Data for crystals that contain aluminium: calculated density, density of states near the Fermi level and volume per atom

The following data cover 9 crystals that contain aluminium. For each, the table gives the density, density of states near the Fermi level and volume per atom, calculated with LDA in SIESTA.

| crystal | density (g/cm³) | DOS within 0.2 eV of the Fermi level (states/eV per atom) | volume per atom (Å³) |
|---|---|---|---|
| Al3AsN2 (I-4m2) | 3.789 | 0.086 | 13.43 |
| Al4CoCu (C2/m) | 4.920 | 0.316 | 12.96 |
| HfAl3 (I4/mmm) | 6.560 | 0.308 | 16.42 |
| TaAl6W (C2/m) | 7.361 | 0.394 | 14.85 |
| AlPd3Bi2Cl2 (I-4m2) | 8.296 | 0.308 | 20.89 |
| Ta3Al4Ni2 (C222) | 9.653 | 0.781 | 14.68 |
| AlCuAgPt (Pmmm) | 11.786 | 0.358 | 13.86 |
| AlCuIr (Imma) | 12.565 | 0.424 | 12.46 |
| Ta3Al (Pm-3n) | 14.267 | 1.294 | 16.58 |

The density of states near the Fermi level and the density tend to go together here. Where the density of states near the Fermi level is higher, the density is mostly higher as well. Al4CoCu and AlPd3Bi2Cl2 show an exception. The density of states near the Fermi level is higher for Al4CoCu (0.316 states/eV per atom, against 0.308 states/eV per atom for AlPd3Bi2Cl2), yet the density of Al4CoCu is lower: 4.920 g/cm³ against 8.296 g/cm³. Of the crystals listed, Ta3Al has the highest density, at 14.267 g/cm³, and Al3AsN2 has the lowest density, at 3.789 g/cm³.

With LDA, calculated volumes tend to be slightly too small, and the densities correspondingly slightly too high.